A table of calculated ionisation energy, electron affinity and band gap for sheets that contain tellurium

For 14 sheets that contain tellurium, the ionisation energy, electron affinity and band gap were computed at the LDA level with GPAW. The values are given in the table. The crystal structures had been relaxed with PBE+D3(BJ) before these calculations.

```
crystal                                form  ionisation energy (eV)  electron affinity (eV)  band gap (eV)
PtTe2               turned 180°, Te over Te                   4.730                   4.389           0.34
Sb4Te5Se                           2 layers                   4.806                   4.416           0.39
ZrGeTe4                            2 layers                   4.858                   4.463           0.39
SbAsTe2Se                          3 layers                   4.978                   4.580           0.40
BiSb5Te6Se3                        2 layers                   4.888                   4.478           0.41
Sb6Te8S                            2 layers                   4.839                   4.399           0.44
BiSbTe3             turned 180°, Te over Sb                   5.091                   4.638           0.45
BiSbTeSe2              parallel, Se over Te                   5.560                   5.090           0.47
Bi2SbAsTe5Se                   single layer                   5.253                   4.774           0.48
Bi4Te4SeS                          2 layers                   5.165                   4.634           0.53
Y2Te2Se                 parallel, Te over Y                   5.858                   5.272           0.59
GaTe          turned 180°, Te over a hollow                   5.049                   4.276           0.77
WMoTeSe3                           2 layers                   5.473                   4.333           1.14
Ga5InTe6                       single layer                   4.980                   3.614           1.37
```

The largest band gap in the table was found for Ga5InTe6, at 1.37 eV, and the smallest for PtTe2, at 0.34 eV. In general, a higher ionisation energy went together with a larger band gap, although not in every case. One deviation concerned BiSbTeSe2 and Ga5InTe6. Although BiSbTeSe2 had the higher ionisation energy, with 5.560 eV against 4.980 eV, its band gap (0.47 eV) was smaller than that of Ga5InTe6 (1.37 eV). The trend was likewise not followed by Bi2SbAsTe5Se relative to GaTe. The ionisation energy was 5.253 eV for Bi2SbAsTe5Se and 5.049 eV for GaTe, while the band gap was 0.48 eV for Bi2SbAsTe5Se and 0.77 eV for GaTe, so a higher ionisation energy was paired with a band gap that was smaller. For the 7 crystals that contain antimony, the mean band gap came to 0.43 eV. For the remaining crystals it came to 0.73 eV.